Calculations with HSE06 in the unnamed plane-wave code supply the formation energy, density and volume per atom of 7 crystals of space group P4/mmm that contain oxygen, which the following table sets side by side. The mean atomic mass is simple arithmetic on the formula, not an output of the calculations.

```json
[
  {"crystal": "CaYFe2O5", "mean atomic mass (u)": 35.6, "formation energy (eV/atom)": -2.401, "density (g/cm³)": 4.9, "volume per atom (Å³)": 12.1},
  {"crystal": "Ca2Cr2O5", "mean atomic mass (u)": 29.3, "formation energy (eV/atom)": -2.459, "density (g/cm³)": 4.1, "volume per atom (Å³)": 11.9},
  {"crystal": "BaSrO2", "mean atomic mass (u)": 64.2, "formation energy (eV/atom)": -2.611, "density (g/cm³)": 5.5, "volume per atom (Å³)": 19.3},
  {"crystal": "KSrTi2O6", "mean atomic mass (u)": 31.8, "formation energy (eV/atom)": -2.724, "density (g/cm³)": 4.4, "volume per atom (Å³)": 11.9},
  {"crystal": "Gd4BiSbO4", "mean atomic mass (u)": 102.4, "formation energy (eV/atom)": -2.752, "density (g/cm³)": 8.2, "volume per atom (Å³)": 20.6},
  {"crystal": "Ba2ZrGeO6", "mean atomic mass (u)": 53.5, "formation energy (eV/atom)": -2.788, "density (g/cm³)": 6.6, "volume per atom (Å³)": 13.4},
  {"crystal": "LaLuAl2O6", "mean atomic mass (u)": 46.4, "formation energy (eV/atom)": -3.330, "density (g/cm³)": 7.5, "volume per atom (Å³)": 10.3}
]
```

Where the mean atomic mass is higher, the volume per atom tends to be larger too. The trend does not hold for LaLuAl2O6 and Ca2Cr2O5. The mean atomic mass of LaLuAl2O6 (46.4 u) exceeds that of Ca2Cr2O5 (29.3 u), while the volume per atom of LaLuAl2O6 (10.3 Å³) is smaller than the 11.9 Å³ of Ca2Cr2O5. Between LaLuAl2O6, at 10.3 Å³, and Gd4BiSbO4, at 20.6 Å³, lie the volumes per atom of all the other crystals.